Density and lattice parameter a of crystals with the cubic perovskite structure

Using RPBE in VASP, we computed the density and lattice parameter a of 9 crystals with the cubic perovskite structure. The table summarizes what came out. Unlike the other columns, the mean atomic mass needs no calculation, since the formula alone determines it.

```json
[
  {"crystal": "BaLiF3", "density (g/cm³)": 4.754, "mean atomic mass (u)": 40, "a (Å)": 4.13},
  {"crystal": "BaZrO3", "density (g/cm³)": 5.903, "mean atomic mass (u)": 55, "a (Å)": 4.27},
  {"crystal": "SrVO3", "density (g/cm³)": 5.202, "mean atomic mass (u)": 37, "a (Å)": 3.91},
  {"crystal": "KMgF3", "density (g/cm³)": 2.840, "mean atomic mass (u)": 24, "a (Å)": 4.13},
  {"crystal": "CsPbCl3", "density (g/cm³)": 3.696, "mean atomic mass (u)": 89, "a (Å)": 5.85},
  {"crystal": "CsCaF3", "density (g/cm³)": 3.704, "mean atomic mass (u)": 46, "a (Å)": 4.69},
  {"crystal": "KTaO3", "density (g/cm³)": 6.658, "mean atomic mass (u)": 54, "a (Å)": 4.06},
  {"crystal": "BaZrB3", "density (g/cm³)": 4.125, "mean atomic mass (u)": 52, "a (Å)": 4.72},
  {"crystal": "CsSnI3", "density (g/cm³)": 3.928, "mean atomic mass (u)": 126, "a (Å)": 6.44}
]
```

The lattice parameter a spans a range from 3.91 Å for SrVO3 up to 6.44 Å for CsSnI3. Sorting by lattice parameter a and by mean atomic mass gives broadly similar orders, since crystals with a larger lattice parameter a tend to have a higher mean atomic mass. When CsCaF3 and KTaO3 are compared, the tendency is reversed: CsCaF3 has the larger lattice parameter a, 4.69 Å against 4.06 Å, yet its mean atomic mass is lower, 46 u against 54 u. BaZrB3 and BaZrO3 are a further exception. The lattice parameter a is larger for BaZrB3 (4.72 Å) than for BaZrO3 (4.27 Å), but the mean atomic mass does not follow, since 52 u for BaZrB3 is lower than 55 u for BaZrO3. Splitting the table by whether the crystals contain caesium gives a mean lattice parameter a of 5.66 Å for those 3 crystals and 4.20 Å for the rest.

With RPBE, volumes are usually slightly above measured values, so densities are slightly below them.